**Computed mean nearest-neighbour distance, surface energy and work function for a set of films that contain tin**

Calculated values of the mean nearest-neighbour distance, surface energy and work function are presented for 16 films that contain tin. The calculations were carried out with VASP 6.6.1 at the PBEsol level.

| crystal | crystal structure | film | mean nearest-neighbour distance (Å) | surface energy (J/m²) | work function (eV) |
|---|---|---|---|---|---|
| InSn(100) | C2/m | 10.8 Å | 3.23 | 0.420 | 4.0 |
| GeSn2Pb(11-20) | P3m1 | 9.0 Å | 2.80 | 0.346 | 4.0 |
| AuPdSn8(010) | C222 | 11.6 Å | 2.77 | 0.453 | 4.1 |
| InAgSn(11-20) | P3m1 | 8.4 Å | 2.83 | 0.425 | 4.2 |
| TiCo2Sn(110) | Heusler | 4.2 Å | 2.34 | 1.733 | 4.2 |
| Cu2AgSn2(100) | C2/m | 3.9 Å | 2.67 | 0.800 | 4.2 |
| InAu2Sn(100) | Pmn2_1 | 8.1 Å | 2.79 | 0.611 | 4.3 |
| PdSn(001) | Pnma | 9.4 Å | 2.66 | 1.165 | 4.3 |
| SnAs(001) | rock salt | 14.3 Å | 2.78 | 0.426 | 4.3 |
| Si3Sn2C(010) | Imm2 | 17.7 Å | 2.22 | 1.132 | 4.4 |
| Al3Sn(100) | I4/mmm | 4.3 Å | 2.88 | 0.722 | 4.5 |
| RuSn2(101) | I4/mcm | 8.5 Å | 2.69 | 1.126 | 4.5 |
| CuAgAu2Sn2(001) | Immm | 13.5 Å | 2.76 | 0.775 | 4.6 |
| Pt2SiSn(100) | Pmn2_1 | 5.4 Å | 2.45 | 1.390 | 4.6 |
| Ni2AgSn(110) | Heusler | 8.6 Å | 2.59 | 1.256 | 4.7 |
| SnSb(110) | rock salt | 4.3 Å | 2.90 | 0.392 | 4.7 |

On the whole, the data show an inverse tendency, with a smaller mean nearest-neighbour distance mostly found alongside a higher surface energy. Comparing Al3Sn(100) with SnAs(001) illustrates a departure from the trend. With a surface energy of 0.722 J/m² against 0.426 J/m², Al3Sn(100) might be expected to follow the pattern, yet its mean nearest-neighbour distance of 2.88 Å is larger than the 2.78 Å found for SnAs(001).